For this exercise we took 10 crystals of space group F-43m and calculated their maximum atomic spin moment, mean nearest-neighbour distance and formation energy with PBE, using GPAW. The results are in the table.

| crystal | max. spin moment of an atom (μB) | mean nearest-neighbour distance (Å) | formation energy (eV/atom) |
|---|---|---|---|
| V4AlTe8 | 1.28 | 2.64 | -0.372 |
| MgV4O8 | 1.30 | 1.96 | -2.311 |
| CoCuRePb | 1.39 | 2.71 | 0.789 |
| K2ZrNiO4 | 1.58 | 2.35 | -1.710 |
| LiMn4CuS8 | 2.46 | 2.31 | -0.662 |
| SrNbCrPbO6 | 2.55 | 2.15 | -2.313 |
| MnCoNi2 | 3.07 | 2.47 | 0.068 |
| MnCoNiSi | 3.12 | 2.46 | -0.343 |
| MnGaPtOs | 3.31 | 2.65 | -0.141 |
| MnCoCuPb | 3.45 | 2.70 | 0.346 |

The mean nearest-neighbour distance and the formation energy tended to move together. Crystals whose mean nearest-neighbour distance was larger mostly had a formation energy that was higher. The trend breaks for V4AlTe8 and MnCoNi2. Although the mean nearest-neighbour distance of V4AlTe8 is larger (2.64 Å, compared with 2.47 Å for MnCoNi2), the formation energy of V4AlTe8 is lower (-0.372 eV/atom, compared with 0.068 eV/atom). The largest mean nearest-neighbour distance in the table belonged to CoCuRePb, with 2.71 Å, and the smallest to MgV4O8, with 1.96 Å.